## Crystals of space group C2/m: mean nearest-neighbour distance and density

Below are 9 crystals of space group C2/m. For each one, the table shows the mean nearest-neighbour distance and density that come out of our CHGNet 0.3.0 calculations in the chgnet package.

```
crystal    mean nearest-neighbour distance (Å)  density (g/cm³)
Sc2Si2O7                                 1.723            3.296
Na2FeCoF6                                2.124            3.732
TiSi3O8                                  1.802            4.170
ZrSi3O8                                  1.825            4.577
Na2RuO3                                  2.132            4.649
LaScO3                                   2.162            5.386
HfSi3O8                                  1.823            5.965
WP2                                      2.388            9.118
PtIr                                     2.707           21.229
```

The density runs from 3.296 g/cm³ for Sc2Si2O7 up to 21.229 g/cm³ for PtIr. When the mean nearest-neighbour distance goes up, the density mostly goes up with it. One exception shows up with Na2FeCoF6 and HfSi3O8: Na2FeCoF6 has the larger mean nearest-neighbour distance (2.124 Å against 1.823 Å), and still its density is lower, 3.732 g/cm³ against 5.965 g/cm³.